## Formation energy and mean nearest-neighbour distance for a set of crystals that contain molybdenum

I run r2SCAN+D3(BJ) calculations in GPAW for 11 crystals that contain molybdenum, and the table shows the resulting formation energy and mean nearest-neighbour distance.

| crystal | structure | formation energy (eV/atom) | mean nearest-neighbour distance (Å) |
|---|---|---|---|
| MoSe2 | P2_1/m | -0.65 | 2.5324 |
| WMoSe2S2 | P-6m2 | -0.84 | 2.4662 |
| WMoTe4 | P2_1/m | -0.22 | 2.7321 |
| ReMoS4 | Pm | -0.77 | 2.3766 |
| TaMoS4 | P-3m1 | -1.16 | 2.4339 |
| ReMoTe4 | P2_1/m | -0.16 | 2.6911 |
| WMoSe4 | Pmma | -0.70 | 2.5244 |
| Ta3MoSeS7 | P3m1 | -1.19 | 2.4606 |
| WMo2S6 | P-6m2 | -1.04 | 2.4016 |
| Mo2Te3Se | Pm | -0.38 | 2.6589 |
| MoSeS | C2/m | -0.92 | 2.4391 |

The mean nearest-neighbour distance ranges from 2.3766 Å for ReMoS4 up to 2.7321 Å for WMoTe4. On the whole, the formation energy rises with the mean nearest-neighbour distance: where the mean nearest-neighbour distance is larger, the formation energy tends to be higher too. Against this tendency, Ta3MoSeS7 has a larger mean nearest-neighbour distance than ReMoS4 (2.4606 Å against 2.3766 Å) and yet a lower formation energy (-1.19 eV/atom against -0.77 eV/atom).